Computed maximum shift of a host atom and density of states near the Fermi level of selected point defects in crystals that contain silicon

Using the unnamed code at the r2SCAN level, we calculated the maximum shift of a host atom and density of states near the Fermi level of 17 point defects in crystals that contain silicon. The values are listed below.

```json
[
  {"crystal": "BaSi2", "crystal structure": "CdI2 type", "defect": "Si-on-Ba antisite, cell of 27 atoms", "max. shift of a host atom (Å)": 0.19, "DOS within 0.4 eV of the Fermi level (states/eV per atom)": 0.29},
  {"crystal": "Si3Sn", "crystal structure": "R-3m", "defect": "Sn interstitial, cell of 33 atoms", "max. shift of a host atom (Å)": 2.32, "DOS within 0.4 eV of the Fermi level (states/eV per atom)": 0.13},
  {"crystal": "Co3Ni2Si10", "crystal structure": "R-3m", "defect": "Si vacancy (site 3 of 5), cell of 44 atoms", "max. shift of a host atom (Å)": 0.04, "DOS within 0.4 eV of the Fermi level (states/eV per atom)": 0.27},
  {"crystal": "Si2GeSnC2", "crystal structure": "P3m1", "defect": "C vacancy (next to 1 Si), cell of 23 atoms", "max. shift of a host atom (Å)": 0.11, "DOS within 0.4 eV of the Fermi level (states/eV per atom)": 0.21},
  {"crystal": "TaSi4C5", "crystal structure": "P3m1", "defect": "Si interstitial, cell of 41 atoms", "max. shift of a host atom (Å)": 0.31, "DOS within 0.4 eV of the Fermi level (states/eV per atom)": 0.16},
  {"crystal": "Si5Sn2", "crystal structure": "R3m", "defect": "Si-on-Sn antisite (site 2 of 4), cell of 42 atoms", "max. shift of a host atom (Å)": 0.22, "DOS within 0.4 eV of the Fermi level (states/eV per atom)": 0.04},
  {"crystal": "Ni3PdSi4", "crystal structure": "Pm", "defect": "Si-on-Ni antisite (site 3 of 3), cell of 32 atoms", "max. shift of a host atom (Å)": 0.18, "DOS within 0.4 eV of the Fermi level (states/eV per atom)": 0.31},
  {"crystal": "Nb2WSi3C6", "crystal structure": "P3m1", "defect": "Nb-on-W antisite, cell of 48 atoms", "max. shift of a host atom (Å)": 0.08, "DOS within 0.4 eV of the Fermi level (states/eV per atom)": 0.24},
  {"crystal": "SiGe5Sn2", "crystal structure": "R3m", "defect": "Ge-on-Sn antisite (next to 4 Ge), cell of 32 atoms", "max. shift of a host atom (Å)": 0.13, "DOS within 0.4 eV of the Fermi level (states/eV per atom)": 0.06},
  {"crystal": "LaSi2", "crystal structure": "I4_1/amd", "defect": "Si interstitial, cell of 31 atoms", "max. shift of a host atom (Å)": 0.47, "DOS within 0.4 eV of the Fermi level (states/eV per atom)": 0.43},
  {"crystal": "Zr2WSi2", "crystal structure": "P4/mbm", "defect": "Si vacancy, cell of 29 atoms", "max. shift of a host atom (Å)": 0.09, "DOS within 0.4 eV of the Fermi level (states/eV per atom)": 0.42},
  {"crystal": "Ti4Ni3PtSi4", "crystal structure": "Pm", "defect": "Ni vacancy (site 1 of 3), cell of 23 atoms", "max. shift of a host atom (Å)": 0.15, "DOS within 0.4 eV of the Fermi level (states/eV per atom)": 0.54},
  {"crystal": "Hf2Ni2Si3", "crystal structure": "Cmcm", "defect": "Si vacancy (6-fold site), cell of 27 atoms", "max. shift of a host atom (Å)": 0.13, "DOS within 0.4 eV of the Fermi level (states/eV per atom)": 0.42},
  {"crystal": "Ta2W3Si5Ge5", "crystal structure": "Cm", "defect": "Si vacancy (next to 3 Ge, 2 Si, 1 Ta and 4 W), cell of 44 atoms", "max. shift of a host atom (Å)": 0.16, "DOS within 0.4 eV of the Fermi level (states/eV per atom)": 0.25},
  {"crystal": "TiSiGe", "crystal structure": "Fdd2", "defect": "Ge vacancy, cell of 35 atoms", "max. shift of a host atom (Å)": 0.19, "DOS within 0.4 eV of the Fermi level (states/eV per atom)": 0.43},
  {"crystal": "NiSi", "crystal structure": "Pmmn", "defect": "O interstitial, cell of 33 atoms", "max. shift of a host atom (Å)": 0.48, "DOS within 0.4 eV of the Fermi level (states/eV per atom)": 0.27},
  {"crystal": "Zr2PtIr3Si4", "crystal structure": "P-4m2", "defect": "Zr interstitial, cell of 31 atoms", "max. shift of a host atom (Å)": 0.99, "DOS within 0.4 eV of the Fermi level (states/eV per atom)": 0.36}
]
```

Of the crystals in the table, the Sn interstitial in Si3Sn has the largest maximum shift of a host atom (2.32 Å) and the Si vacancy in Co3Ni2Si10 the smallest maximum shift of a host atom (0.04 Å). In this table there is no clear relation between the maximum shift of a host atom and the density of states near the Fermi level.